This table summarizes formation energy and mean nearest-neighbour distance of 8 crystals that contain potassium, as computed at the MACE-MPA-0 level with MACE 0.3.16.

```
crystal,structure,formation energy (eV/atom),mean nearest-neighbour distance (Å)
K3Li3Bi2,P-6m2,-0.267,3.21
K3Ta2NbSe9,P4/mmm,-0.787,2.76
RbKInCuCl6,R-3m,-1.429,2.75
KLaSnBiO6,F-43m,-1.901,2.25
K2Zn2O3,P2_1/c,-1.479,2.17
KNaTaNbO6,F-43m,-2.688,2.17
KZr2AlO6,Amm2,-2.922,1.99
CsKH4SO5,Cm,-1.507,1.49
```

A higher formation energy mostly goes with a larger mean nearest-neighbour distance, though not in every case. Compared with KNaTaNbO6, CsKH4SO5 has a higher formation energy (−1.507 eV/atom versus −2.688 eV/atom) and yet a smaller mean nearest-neighbour distance (1.49 Å versus 2.17 Å). With −0.267 eV/atom, the formation energy of K3Li3Bi2 is the highest in the set. At the other end, KZr2AlO6 has −2.922 eV/atom.